# Results for crystals of space group P-3m1: formation energy, effective electron mass and density

Using Quantum ESPRESSO 7.5 and PBEsol, we obtained the formation energy, effective electron mass and density of 9 crystals of space group P-3m1, listed in the table that follows.

| crystal | formation energy (eV/atom) | electron mass (mₑ) | density (g/cm³) |
|---|---|---|---|
| SrAl2C2 | -0.13 | 0.345 | 4.0 |
| YIn2N3 | -0.55 | 0.135 | 7.6 |
| CaMg2Sb2 | -0.73 | 0.295 | 4.0 |
| Cs2RbI3 | -1.68 | 0.275 | 4.6 |
| Mg3SO2 | -2.15 | 0.283 | 3.2 |
| MgCd2F6 | -2.56 | 0.447 | 5.5 |
| Ca2MgO3 | -2.91 | 0.661 | 3.5 |
| LaYSc2O6 | -3.57 | 0.944 | 4.9 |
| SrCa2F6 | -3.96 | 0.535 | 3.7 |

On the whole, the effective electron mass falls as the formation energy rises. Compare SrAl2C2 and Cs2RbI3. SrAl2C2 has the higher formation energy, -0.13 eV/atom against -1.68 eV/atom, yet the effective electron mass of SrAl2C2, at 0.345 mₑ, is larger than the 0.275 mₑ of Cs2RbI3. SrAl2C2 has the highest formation energy in the table, at -0.13 eV/atom, and SrCa2F6 has the lowest formation energy, at -3.96 eV/atom.